Calculated net spin moment per atom and density of states near the Fermi level for films that contain manganese

Calculations with LDA in FLEUR were carried out for 11 films that contain manganese. The table lists the resulting net spin moment per atom and density of states near the Fermi level. Before these calculations, all structures were relaxed with PBEsol.

| crystal | crystal structure | film | net moment per atom (μB) | DOS within 0.2 eV of the Fermi level (states/eV per atom) |
|---|---|---|---|---|
| Mn2Fe3Ni5(101) | – | 10 Å, Mn at the surface | 1.646 | 1.050 |
| MnAl2Pt3(110) | – | 13 Å, Mn at the surface | 0.689 | 0.509 |
| Mn6Fe9Pt5(111) | – | 11 Å, Mn at the surface | 1.936 | 1.902 |
| MnSb(10-10) | – | 10 Å, Sb at the surface | 1.410 | 0.994 |
| MnAlGe(001) | P4/nmm | 11.7 Å | 0.634 | 0.712 |
| MnZn(110) | CsCl type | 8.3 Å | 1.501 | 1.009 |
| MnGaNi2(100) | I4/mmm | 7.5 Å | 0.985 | 0.762 |
| MnCo(110) | CsCl type | 9.9 Å | 1.866 | 1.304 |
| MnFePt2(110) | – | 8 Å, Mn at the surface | 1.838 | 0.993 |
| MnAl2Fe(110) | P4/mmm | 8.1 Å | 0.840 | 0.995 |
| MnCoGe2(100) | C2/m | 5.5 Å | 0.836 | 0.773 |

As a rule, where the density of states near the Fermi level was higher, the net spin moment per atom was larger too. The trend did not hold for MnZn(110) compared with MnFePt2(110). Although MnZn(110) had the higher density of states near the Fermi level (1.009 states/eV per atom versus 0.993 states/eV per atom), its net spin moment per atom (1.501 μB) was smaller than that of MnFePt2(110) (1.838 μB).